This report covers 19 crystals of space group P2_1/c that contain tellurium. Their density and lattice parameter a were obtained from PBEsol calculations carried out with VASP.

```
crystal     density (g/cm³)  a (Å)
PdPtTe4                9.45   6.60
AgIrTe4                9.14   6.76
RuSbTe                 8.92   6.60
Ag2Te                  8.71   7.83
CoCuTe4                8.17   6.42
CoAgTe4                8.10   6.63
MgCoTe4                6.83   6.69
PbPTe3                 6.81   7.51
MgMnTe4                6.72   6.70
LaCuTeS                6.65   6.39
MgNiTe4                6.64   6.67
PbTe2O6                6.39   5.84
Ca2ZrHfTe6             6.24   7.15
LiScTe4                5.56   6.92
BaPTe3                 5.48   7.80
CsInTe3                5.16   7.91
SiTe2O6                5.15   5.09
SnTe2O6                4.99   5.55
TiTe2O6                4.57   5.38
```

In this table the density and the lattice parameter a show no clear relation to each other. The 4 crystals that contain oxygen have a mean lattice parameter a of 5.46 Å, the others one of 6.97 Å.